### Table of minimum direct gaps for crystals that contain bismuth

This table gathers calculated minimum direct gaps for 9 crystals that contain bismuth. The calculations were done in GPAW 26.7.0 with PBE+D3(BJ). The mean atomic mass in the table is not a result of the calculations. It follows directly from the formula.

| crystal | mean atomic mass (u) | minimum direct gap (eV) |
|---|---|---|
| Nb2BiSbCl16 (C2) | 54 | 1.56 |
| AgBiCl4 (C2/m) | 76 | 1.64 |
| BiS2 (C2/m) | 91 | 1.23 |
| AuBiCl4 (C2/m) | 91 | 1.09 |
| Sc3BiTe5Se (Cm) | 106 | 0.45 |
| Bi2Se2O (P4/nmm) | 118 | 0.75 |
| Bi2TeSeO (R3m) | 128 | 1.14 |
| BiSbTe2Se (Cm) | 133 | 0.19 |
| AuBiAsBr (R3m) | 140 | 0.89 |

As a rule of thumb for this table, the minimum direct gap is smaller in crystals whose mean atomic mass is higher. Bi2TeSeO and Sc3BiTe5Se go against this. Although Bi2TeSeO has the higher mean atomic mass of the two, 128 u against 106 u, its minimum direct gap is larger, 1.14 eV against 0.45 eV. Averaged over the 3 crystals that contain chlorine, the minimum direct gap is 1.43 eV. For the rest it is 0.78 eV.